## Point defects in crystals that contain vanadium: distance to the site's neighbours and density of states near the Fermi level

The table below lists the distance to the site's neighbours and density of states near the Fermi level of 13 point defects in crystals that contain vanadium, all calculated with r2SCAN in the unnamed code.

```
crystal	crystal structure	defect	mean distance to neighbours (Å)	DOS within 0.4 eV of the Fermi level (states/eV per atom)
V	bcc	3.12% Ti	2.65	1.596
V5Mo	P-3m1	W-doped, cell of 36 atoms	2.62	1.309
V3Pd	Pm-3n	Ti-doped, cell of 32 atoms	2.81	1.233
V7Co	Im-3m	Mo-doped, cell of 32 atoms	2.56	1.188
V3Ge	Pm-3n	4.17% Mo	2.77	1.149
V3Si	Pm-3n	Mn-doped, cell of 32 atoms	2.69	1.116
V3Pt	Pm-3n	16.7% Hf	2.86	1.072
V3Co	Pm-3n	Pt-doped, cell of 32 atoms	2.64	0.996
V3Ir	Pm-3n	Co-doped, cell of 32 atoms	2.62	0.764
Ta2VB6	R-3m	Mo-doped, cell of 36 atoms	2.43	0.387
VB2	P6/mmm	Cr-doped, cell of 24 atoms	2.28	0.379
VO2	Pnma	Bi-doped, cell of 24 atoms	2.34	0.333
NbVN2	Pmm2	Ta-doped, cell of 32 atoms	2.16	0.138
```

There is a general tendency for the density of states near the Fermi level to be higher where the distance to the site's neighbours is larger, with some exceptions. A case that breaks the pattern is V3Pt with 16.7% Hf. Its distance to the site's neighbours is larger than that of W-doped V5Mo (2.86 Å vs. 2.62 Å), and still its density of states near the Fermi level is lower, 1.072 states/eV per atom against 1.309 states/eV per atom for W-doped V5Mo. The largest distance to the site's neighbours here belongs to V3Pt with 16.7% Hf, at 2.86 Å. The smallest distance to the site's neighbours belongs to Ta-doped NbVN2, at 2.16 Å.